## Calculated formation energy, minimum optical phonon frequency and density for crystals of space group R3m

This entry collects formation energy, minimum optical phonon frequency and density of 12 crystals of space group R3m. We calculated everything with LDA, using CP2K 2026.2.

| crystal | formation energy (eV/atom) | min. optical phonon at Γ (cm⁻¹) | density (g/cm³) |
|---|---|---|---|
| InTe | -0.318 | 33.93 | 5.878 |
| CuBiTe2 | 0.081 | 15.12 | 7.021 |
| BiSbSe3 | -0.276 | 51.70 | 7.140 |
| ScSbSe3 | -0.979 | 59.36 | 5.575 |
| CdSnSeS | -0.462 | 72.31 | 6.285 |
| Al2SbP | -0.336 | 74.66 | 3.580 |
| SbAsTeSe2 | -0.099 | 59.33 | 6.361 |
| Ga2PN | -0.340 | 96.41 | 5.008 |
| Ge2BiSbTe5 | -0.097 | 28.56 | 6.905 |
| GaSe | -0.568 | 57.81 | 5.214 |
| In2TeSe | -0.390 | 36.38 | 5.826 |
| Zn5Te2S3 | -0.658 | 33.79 | 5.120 |

Roughly speaking, formation energy follows density: a higher density mostly goes with a higher formation energy. Not every pair follows it. For ScSbSe3 the density is 5.575 g/cm³ and for Al2SbP it is 3.580 g/cm³, but the formation energy of ScSbSe3 (-0.979 eV/atom) is lower than that of Al2SbP (-0.336 eV/atom).

Likewise for BiSbSe3 and Ge2BiSbTe5: with 7.140 g/cm³ against 6.905 g/cm³, BiSbSe3 has the higher density, yet BiSbSe3 is the one whose formation energy is lower (-0.276 eV/atom vs. -0.097 eV/atom). The formation energy runs from -0.979 eV/atom for ScSbSe3 up to 0.081 eV/atom for CuBiTe2.